For this exercise we took 14 crystals that contain gallium and calculated their effective electron mass and band gap with revPBE, using GPAW. The results are in the table. The structures used here came from an earlier relaxation with PBEsol.

```json
[
  {"crystal": "YAlGaN3", "structure": "P1", "electron mass (mₑ)": 0.65, "band gap (eV)": 2.46},
  {"crystal": "AlGaCu2O4", "structure": "P-31m", "electron mass (mₑ)": 0.56, "band gap (eV)": 1.50},
  {"crystal": "AlGaCu2O4", "structure": "P312", "electron mass (mₑ)": 0.56, "band gap (eV)": 1.49},
  {"crystal": "Sc2Al4GaBN8", "structure": "I-4m2", "electron mass (mₑ)": 0.55, "band gap (eV)": 2.61},
  {"crystal": "ScAl6GaN8", "structure": "F-43m", "electron mass (mₑ)": 0.53, "band gap (eV)": 3.42},
  {"crystal": "Sc2Al4GaInO12", "structure": "P1", "electron mass (mₑ)": 0.39, "band gap (eV)": 3.73},
  {"crystal": "ScAl2GaN4", "structure": "Pm", "electron mass (mₑ)": 0.32, "band gap (eV)": 3.31},
  {"crystal": "Ga5BP6", "structure": "Cm", "electron mass (mₑ)": 0.31, "band gap (eV)": 1.25},
  {"crystal": "Al4GaInN6", "structure": "Cm", "electron mass (mₑ)": 0.25, "band gap (eV)": 2.40},
  {"crystal": "AlGa2SbP2", "structure": "Imm2", "electron mass (mₑ)": 0.17, "band gap (eV)": 0.86},
  {"crystal": "AlGaSbP", "structure": "Pmm2", "electron mass (mₑ)": 0.16, "band gap (eV)": 0.38},
  {"crystal": "AlGaSbP", "structure": "P222_1", "electron mass (mₑ)": 0.13, "band gap (eV)": 0.51},
  {"crystal": "Ga6SbAsP4", "structure": "Pm", "electron mass (mₑ)": 0.09, "band gap (eV)": 0.61},
  {"crystal": "Ga4In2As3P3", "structure": "Cm", "electron mass (mₑ)": 0.07, "band gap (eV)": 0.68}
]
```

Next we compared the effective electron mass with the band gap. Crystals with a larger effective electron mass mostly had a larger band gap as well, though not in every case. The trend did not hold for every pair. AlGaCu2O4 (P312) had the larger effective electron mass (0.56 mₑ against 0.32 mₑ), yet its band gap (1.49 eV) was smaller than that of ScAl2GaN4 (3.31 eV).